**Bulk modulus and elastic constant C11 of crystals that contain carbon**

I calculated the bulk modulus and elastic constant C11 of 8 crystals that contain carbon with PET-OMat-S, using UPET, and collected the results in the following table.

```
crystal,bulk modulus (GPa),C11 (GPa)
TaVC (P3m1),221,406.1
Si5PbC6 (P31m),183,403.3
ZrTiWC2 (R3m),209,397.4
Hf6VSiC4 (P-6m2),160,306.2
HfVSiC (R3m),163,245.7
MgV2C2 (P4mm),92,171.9
Mg6Zn2CN (P4/mmm),68,123.3
KIn2AsC (P4mm),28,40.9
```

I found that a higher bulk modulus usually went together with a higher elastic constant C11. ZrTiWC2 and Si5PbC6 went against this. With 209 GPa, ZrTiWC2 had a higher bulk modulus than Si5PbC6, which had 183 GPa. Even so, the elastic constant C11 of ZrTiWC2, 397.4 GPa, was lower than that of Si5PbC6, 403.3 GPa. At the top end, the elastic constant C11 of TaVC was 406.1 GPa. At the bottom end was KIn2AsC, with an elastic constant C11 of 40.9 GPa. Whether each of these crystals can be made was not shown by these calculations, and a few of them exist only on paper.